The values of refractive index, minimum direct gap and static permittivity in the table come from r2SCAN+D3(BJ)-ATM calculations in the unnamed code on 11 crystals of three elements.

```json
[
  {"crystal": "HfGeO4", "structure": "F-43m", "long-wavelength refractive index": 1.488, "minimum direct gap (eV)": 5.20, "static relative permittivity": 4},
  {"crystal": "CsMgF3", "structure": "cubic perovskite", "long-wavelength refractive index": 1.543, "minimum direct gap (eV)": 8.06, "static relative permittivity": 7},
  {"crystal": "KBrO3", "structure": "R3m", "long-wavelength refractive index": 1.679, "minimum direct gap (eV)": 4.12, "static relative permittivity": 6},
  {"crystal": "LaAgO2", "structure": "P6_3/mmc", "long-wavelength refractive index": 2.119, "minimum direct gap (eV)": 3.41, "static relative permittivity": 11},
  {"crystal": "HfTiO4", "structure": "I4_1md", "long-wavelength refractive index": 2.360, "minimum direct gap (eV)": 2.94, "static relative permittivity": 184},
  {"crystal": "ScAuO2", "structure": "P6_3/mmc", "long-wavelength refractive index": 2.581, "minimum direct gap (eV)": 2.33, "static relative permittivity": 13},
  {"crystal": "LaLuSe3", "structure": "Pnma", "long-wavelength refractive index": 2.700, "minimum direct gap (eV)": 2.19, "static relative permittivity": 19},
  {"crystal": "Hf3Ge3N8", "structure": "Imm2", "long-wavelength refractive index": 2.788, "minimum direct gap (eV)": 1.49, "static relative permittivity": 27},
  {"crystal": "Sc4InN5", "structure": "C2/m", "long-wavelength refractive index": 2.939, "minimum direct gap (eV)": 1.67, "static relative permittivity": 41},
  {"crystal": "GaAl3As4", "structure": "Amm2", "long-wavelength refractive index": 2.984, "minimum direct gap (eV)": 1.61, "static relative permittivity": 11},
  {"crystal": "MoTeSe", "structure": "R3m", "long-wavelength refractive index": 3.803, "minimum direct gap (eV)": 1.37, "static relative permittivity": 15}
]
```

The table places CsMgF3 at the top in minimum direct gap, with 8.06 eV, and MoTeSe at the bottom, with 1.37 eV. A higher refractive index tends to go with a smaller minimum direct gap in this set. CsMgF3 and HfGeO4 run against this tendency: CsMgF3 has the higher refractive index of the two (1.543 against 1.488), yet its minimum direct gap, 8.06 eV, is larger than that of HfGeO4, 5.20 eV.